The following values of maximum gap near the Fermi level and maximum atomic spin moment were calculated for 11 nitrogen-doped crystals with LDA, using SIESTA 5.4.2. The calculations used structures previously relaxed with r2SCAN.

| crystal | crystal structure | defect | max. gap near the Fermi level (eV) | max. spin moment of an atom (μB) |
|---|---|---|---|---|
| InGaZnO4 | R3m | N-doped, cell of 28 atoms | 1.0 | 0.6 |
| ZnWO4 | P2/c | N-doped, cell of 24 atoms | 2.1 | 0.6 |
| YPO4 | I4_1/amd | N-doped, cell of 36 atoms | 4.4 | 0.7 |
| ZnGa2S4 | I-4 | N-doped, cell of 35 atoms | 2.0 | 0.7 |
| SiO2 | P4_2/mnm | N-doped, cell of 24 atoms | 4.5 | 0.7 |
| SiGeO4 | Cmmm | N-doped, cell of 24 atoms | 2.3 | 0.7 |
| SnO2 | P4_2/mnm | N-doped, cell of 48 atoms | 0.7 | 0.8 |
| SrS | rock salt | N-doped, cell of 54 atoms | 2.0 | 0.8 |
| CsIO3 | R3m | N-doped, cell of 45 atoms | 2.2 | 0.8 |
| Al2SiO5 | Pnma | N-doped, cell of 32 atoms | 3.8 | 0.8 |
| Na4SeSO8 | F222 | N-doped, cell of 28 atoms | 2.7 | 0.8 |

In these data, the maximum atomic spin moment gives no clear indication of the maximum gap near the Fermi level. Crystals that contain silicon, 3 in number, average a maximum gap near the Fermi level of 3.5 eV. The rest average 2.1 eV. At 4.5 eV, the maximum gap near the Fermi level of N-doped SiO2 is the largest in the set. That of N-doped SnO2, 0.7 eV, is the smallest.